Results for films with (110) faces: minimum direct gap and ionisation energy

Using VASP with LDA, we obtained the minimum direct gap and ionisation energy of 13 films with (110) faces, listed in the table below.

```
crystal       crystal structure                    film  minimum direct gap (eV)  ionisation energy (eV)
CdF2(110)              fluorite                   7.5 Å                      3.2                   7.707
HfO2(110)                rutile                  13.5 Å                      3.8                   7.657
Si2N2O(110)                   –  14 Å, N at the surface                      3.9                   6.964
BeSe(110)           zinc blende                   3.6 Å                      3.9                   6.470
SnS2(110)                 I-42d                   9.5 Å                      1.3                   6.402
GaN(110)            zinc blende                   9.5 Å                      1.7                   6.059
MgO(110)            zinc blende                   8.0 Å                      3.1                   5.746
CsCl(110)             CsCl type                  11.2 Å                      4.5                   5.670
InAs(110)           zinc blende                   4.3 Å                      1.5                   5.266
IrSbS(110)               Pmn2_1                  12.1 Å                      0.3                   5.137
GaAs(110)                  Pa-3                  12.2 Å                      0.2                   4.788
Ge(110)                    Ia-3         7.3 Å, H-capped                      0.6                   4.590
Pb5SeS4(110)             I4/mmm                   8.8 Å                      0.7                   4.554
```

CdF2(110) reaches the highest ionisation energy in the table (7.707 eV), while Pb5SeS4(110) has the lowest (4.554 eV). Crystals with a larger minimum direct gap mostly have a higher ionisation energy as well.

Compare CsCl(110) and CdF2(110): the minimum direct gap is 4.5 eV for CsCl(110) and 3.2 eV for CdF2(110), while the ionisation energy is 5.670 eV and 7.707 eV. Against the tendency, the ionisation energy of CsCl(110) is lower. The mean ionisation energy is 6.789 eV for the 3 crystals that contain oxygen and 5.664 eV for the remaining ones.